### Computed minimum direct gaps across crystals that contain oxygen

The following values of minimum direct gaps were calculated for 19 crystals that contain oxygen with LDA, using GPAW. Prior to these calculations, the structures were relaxed with PBE+D3(BJ). The column of mean atomic mass follows from composition alone.

\begin{tabular}{lrrr}
\hline
crystal & structure & minimum direct gap (eV) & mean atomic mass (u) \\
\hline
SnSO & P-4m2 & 0.494 & 56 \\
NbI2O & C2 & 0.581 & 91 \\
ZnO & wurtzite & 0.699 & 41 \\
Ti2CO2 & I-4m2 & 0.787 & 28 \\
TiSO & P-4m2 & 0.841 & 32 \\
SnPb3O4 & Pm & 1.475 & 101 \\
SnO2 & P6\_3mc & 1.524 & 50 \\
KYTaBiO6 & P4mm & 1.552 & 61 \\
ZnSn3O4 & P4mm & 1.621 & 61 \\
ZnSn3O4 & Pmm2 & 1.700 & 61 \\
BiIO & P4/nmm & 1.734 & 117 \\
AlGaO3 & R3m & 1.904 & 29 \\
TiCdCl2O2 & Pmm2 & 2.088 & 44 \\
BiBrO & P4/nmm & 2.128 & 102 \\
TiZnCl2O2 & Pmm2 & 2.130 & 36 \\
CrWO6 & Pm & 2.395 & 41 \\
YIO & P4/nmm & 3.469 & 77 \\
CaMgH4O4 & C2/m & 3.875 & 13 \\
HfO2 & CdI2 type & 4.695 & 70 \\
\hline
\end{tabular}

The minimum direct gap and the mean atomic mass show no clear relation in this table.